Below are the maximum gap near the Fermi level, change in volume per atom and distance to the site's neighbours for 15 point defects in crystals that contain oxygen. I computed every value with PBE in VASP 6.6.1.

| crystal | crystal structure | defect | max. gap near the Fermi level (eV) | change in volume (%) | mean distance to neighbours (Å) |
|---|---|---|---|---|---|
| BaSrTi2O6 | R3m | 16.7% Cl | 1.78 | 12.2 | 2.43 |
| Ga3InO6 | Cm | 16.7% Pb | 1.37 | 7.0 | 2.19 |
| BaZr2PbO6 | Pmm2 | 8.33% Cl | 3.04 | 4.8 | 2.55 |
| AlGaO3 | R32 | Zr-doped, cell of 40 atoms | 3.40 | 4.6 | 2.10 |
| MgSiO3 | R32 | Sn-doped, cell of 40 atoms | 3.86 | 3.7 | 2.06 |
| MgO | zinc blende | In-doped, cell of 32 atoms | 2.74 | 2.9 | 2.17 |
| ZrTi2Pb3O9 | Pmm2 | 5.56% N | 2.11 | 2.4 | 2.08 |
| SiGeO4 | Cmmm | Pd-doped, cell of 24 atoms | 0.80 | 1.6 | 1.97 |
| LaYO3 | Cm | 11.1% N | 2.54 | 1.3 | 2.35 |
| MgZnO2 | Cm | 12.5% Al | 1.75 | 0.0 | 1.82 |
| PbTiO3 | I4/m | Sb-doped, cell of 40 atoms | 2.24 | −0.5 | 2.31 |
| Zr3HfO8 | P-42m | Nb-doped, cell of 24 atoms | 3.10 | −1.0 | 2.02 |
| ZrHf3O8 | P-4m2 | Ge-doped, cell of 24 atoms | 3.64 | −2.9 | 1.96 |
| SiO2 | C2/c | B-doped, cell of 24 atoms | 5.39 | −3.5 | 1.47 |
| HgSb2O6 | P-31m | P-doped, cell of 27 atoms | 0.59 | −4.2 | 1.75 |

Where the distance to the site's neighbours is larger, the change in volume per atom is usually larger too. The rule is not strict. One exception is Sb-doped PbTiO3: its distance to the site's neighbours is larger than that of Sn-doped MgSiO3 (2.31 Å against 2.06 Å), yet its change in volume per atom is smaller (−0.5 % against 3.7 %). Averaged over the 3 crystals that contain silicon, the distance to the site's neighbours is 1.83 Å. For the rest it is 2.14 Å.